The table below gives the mean nearest-neighbour distance and surface energy of 12 films that contain sodium, calculated with SevenNet-l3i5 in SevenNet.

```
crystal,crystal structure,film,mean nearest-neighbour distance (Å),surface energy (J/m²)
NaLiAl2O4(010),C2/m,4.3 Å,1.917,1.72
Na2HfZnO4(010),C2/m,4.7 Å,2.057,1.49
Na3Bi(0001),P6_3/mmc,14.4 Å,3.177,0.20
NaYbS2(11-20),R-3m,3.9 Å,2.664,0.54
NaSnS2(11-20),R-3m,5.8 Å,2.665,0.26
NaF(001),rock salt,7.0 Å,2.333,0.27
NaAgO(110),half-Heusler,6.0 Å,2.223,0.40
CsNaAu2(110),P4/mmm,5.6 Å,3.083,0.12
Na3N(11-20),P6/mmm,6.6 Å,2.385,0.30
KNaLi2Te2(110),Pmma,9.3 Å,2.895,0.28
NaNiO2(100),C2/m,10.0 Å,2.011,1.06
NaS(11-20),P6_3/mmc,6.8 Å,2.459,0.36
```

The mean nearest-neighbour distance is largest for Na3Bi(0001) and smallest for NaLiAl2O4(010), at 3.177 Å and 1.917 Å. The surface energy and the mean nearest-neighbour distance tend to move in opposite directions: crystals with a higher surface energy mostly show a smaller mean nearest-neighbour distance. For NaYbS2(11-20) and NaF(001) the tendency is reversed. The surface energy is 0.54 J/m² for NaYbS2(11-20) and 0.27 J/m² for NaF(001), while the mean nearest-neighbour distance is 2.664 Å and 2.333 Å, so that the mean nearest-neighbour distance of NaYbS2(11-20) is larger despite its higher surface energy.